Calculations with RPBE in VASP gave the net spin moment per atom and density of states near the Fermi level of 9 crystals that contain germanium, which are collected in this table. Before these calculations, all structures had been relaxed with PBE. The mean atomic mass was obtained from the formula of each crystal, not from the calculations.

```
crystal	structure	net moment per atom (μB)	mean atomic mass (u)	DOS within 0.2 eV of the Fermi level (states/eV per atom)
MgMnGe	P4/nmm	0.702	50.6	0.57
Mn6SiGe	P4/mmm	1.322	53.8	1.07
Fe6SiGe	P4/mmm	1.587	54.5	0.72
Co6SiGe	P4/mmm	0.773	56.8	1.47
MnGaGe	P4/nmm	0.710	65.8	0.53
MnFe5Ge2Sn2	Cm	1.112	71.7	0.54
FeGe3Te2SeS	Pm	0.498	80.0	0.30
HfFe5Ge2Sn2	Cm	0.849	84.0	0.68
Ru6SiGe	P4/mmm	0.170	88.4	1.66
```

No crystal in the table had a density of states near the Fermi level above that of Ru6SiGe, which was 1.66 states/eV per atom, or below that of FeGe3Te2SeS, which was 0.30 states/eV per atom. In this set of crystals, the net spin moment per atom gave no clear indication of the density of states near the Fermi level.